# Crystals that contain tungsten: density of states near the Fermi level and mean nearest-neighbour distance

The table lists density of states near the Fermi level and mean nearest-neighbour distance for 7 crystals that contain tungsten, calculated with PBEsol in VASP 6.6.1. Mean atomic masses are derived from the formulas, not from the calculations.

| crystal | structure | mean atomic mass (u) | DOS within 0.2 eV of the Fermi level (states/eV per atom) | mean nearest-neighbour distance (Å) |
|---|---|---|---|---|
| HfTiWN3 | P3m1 | 75.4 | 0.43 | 2.16 |
| Hf2NbW2N5 | Cm | 88.8 | 0.30 | 2.16 |
| WMoSb2P2 | Cm | 97.5 | 0.22 | 2.48 |
| LuWAs3 | R-3c | 116.7 | 0.62 | 2.56 |
| TiW2 | CdI2 type | 138.5 | 1.04 | 2.71 |
| WMo3 | C2/m | 117.9 | 0.56 | 2.72 |
| Re7W | Pmmm | 185.9 | 0.80 | 2.73 |

Crystals with a larger mean nearest-neighbour distance tend to have a higher mean atomic mass as well. The tendency does not hold for WMo3 compared with TiW2. With mean nearest-neighbour distance values of 2.72 Å and 2.71 Å, their mean atomic masses are 117.9 u and 138.5 u, so the mean atomic mass of WMo3 is lower. With almost equal mean nearest-neighbour distance values, 2.72 Å for WMo3 and 2.73 Å for Re7W, the two differ clearly in mean atomic mass: 117.9 u against 185.9 u.